Crystals that contain chromium: formation energy and density of states near the Fermi level

For 9 crystals that contain chromium, the formation energy and density of states near the Fermi level were calculated with PBE, using GPAW. The results are given in the following table. The mean atomic mass given in the table was not a result of the calculations but followed directly from the chemical formula.

```
crystal            formation energy (eV/atom)  DOS within 0.2 eV of the Fermi level (states/eV per atom)  mean atomic mass (u)
NaCrWS4 (P2/m)                          -0.72                                                      0.272                 55.30
Cr3B4 (Immm)                            -0.46                                                      0.669                 28.46
Nb2CrSi6 (C222)                         -0.44                                                      0.424                 45.15
TaCrC2 (R-3m)                           -0.25                                                      0.471                 64.24
CrFeB8 (C2/m)                           -0.23                                                      0.119                 19.43
V2CrFe (P4/mmm)                         -0.16                                                      0.650                 52.43
CrFeNi2 (P4mm)                           0.02                                                      1.023                 56.31
CrMo2 (P-3m1)                            0.41                                                      1.002                 81.30
Mn3Cr3Bi2 (P-6m2)                        0.46                                                      0.874                 92.35
```

- The formation energy ranged from -0.72 eV/atom for NaCrWS4 to 0.46 eV/atom for Mn3Cr3Bi2.
- The formation energy and the density of states near the Fermi level tended to rise together: where the formation energy was higher, the density of states near the Fermi level was usually higher as well.
- This did not hold for CrFeB8 and Cr3B4. The formation energy of CrFeB8, -0.23 eV/atom, exceeded that of Cr3B4, -0.46 eV/atom, but the density of states near the Fermi level of CrFeB8 was lower, at 0.119 states/eV per atom against 0.669 states/eV per atom.